**Sheets that contain bromine: mean nearest-neighbour distance and ionisation energy**

Here are 10 sheets that contain bromine, with their mean nearest-neighbour distance and ionisation energy as calculated with PBE+D3(BJ) using the unnamed code.

| crystal | form | mean nearest-neighbour distance (Å) | ionisation energy (eV) |
|---|---|---|---|
| LiBiBr2Cl2 | 5 layers | 2.68 | 6.8 |
| IrBr3 | single layer | 2.50 | 5.7 |
| CaCdBr4 | 3 layers | 2.82 | 7.3 |
| NaLiNb2Br12 | single layer | 2.55 | 6.7 |
| Nb2SeS3Br4 | single layer | 2.43 | 5.5 |
| CrBr2 | 4 layers | 2.53 | 4.7 |
| HfBrN | 3 layers | 2.33 | 6.1 |
| AlBr3 | 2 layers | 2.51 | 6.9 |
| CdBr2 | single layer | 2.80 | 7.2 |
| AuBr | 2 layers | 2.49 | 5.3 |

By and large, the larger the mean nearest-neighbour distance, the higher the ionisation energy. Not every pair fits. With a mean nearest-neighbour distance of 2.53 Å, CrBr2 is ahead of HfBrN at 2.33 Å, but its ionisation energy of 4.7 eV is lower than the 6.1 eV of HfBrN. CaCdBr4 tops the list for ionisation energy with 7.3 eV, while CrBr2 comes last with 4.7 eV.